Calculated work function and net spin moment per atom of films with (110) faces that contain platinum

The work function and net spin moment per atom below were calculated for 8 films with (110) faces that contain platinum with PBE, using Quantum ESPRESSO.

| crystal | crystal structure | film | work function (eV) | net moment per atom (μB) |
|---|---|---|---|---|
| MnFeCoPt(110) | P4mm | 8.2 Å | 4.740 | 2.24 |
| Fe3Co2Pt(110) | P4/mmm | 5.9 Å | 4.863 | 2.13 |
| MnPtSb(110) | half-Heusler | 4.4 Å | 4.410 | 1.39 |
| NiPt(110) | – | 8 Å, Pt at the surface | 5.250 | 0.55 |
| Al3Co5Pt2(110) | – | 10 Å, Pt at the surface | 5.267 | 0.50 |
| Ni3CuPt2(110) | – | 12 Å, Cu at the surface | 4.692 | 0.48 |
| NiPdPt2(110) | Pmmm | 4.5 Å | 5.350 | 0.47 |
| Ni2CuPt(110) | – | 8 Å, Cu at the surface | 4.653 | 0.41 |

The net spin moment per atom is largest for MnFeCoPt(110), at 2.24 μB, and smallest for Ni2CuPt(110), at 0.41 μB. In this table, net spin moment per atom and work function show no clear relation. The 4 entries that contain nickel average 0.48 μB in net spin moment per atom, against 1.56 μB for all other entries.